Each row is one of 8 crystals that contain copper, and the columns give its mean nearest-neighbour distance, bulk modulus and transverse speed of sound as calculated with PBEsol using VASP.

| crystal | structure | mean nearest-neighbour distance (Å) | bulk modulus (GPa) | transverse speed of sound (km/s) |
|---|---|---|---|---|
| Cu2BrCl | P-4m2 | 2.33 | 58.5 | 1.535 |
| CuAg2Sn | I-4m2 | 2.86 | 106.3 | 1.572 |
| CuAg3I4 | P-43m | 2.66 | 37.4 | 1.171 |
| Al2CuRu3 | P-3m1 | 2.54 | 227.3 | 3.444 |
| Sc2InCuO4 | P-6m2 | 2.02 | 133.6 | 3.183 |
| AlCu | WC type | 2.57 | 121.8 | 3.050 |
| Cu4BrCl3 | P-43m | 2.31 | 60.3 | 1.536 |
| CuCl | wurtzite | 2.27 | 61.5 | 1.564 |

Al2CuRu3 has the highest transverse speed of sound, 3.444 km/s, and CuAg3I4 the lowest, 1.171 km/s. Sorted by bulk modulus, the crystals stand in exactly the same order as sorted by transverse speed of sound. Mean transverse speed of sound: 1.545 km/s for the 3 crystals that contain chlorine, 2.484 km/s for all others.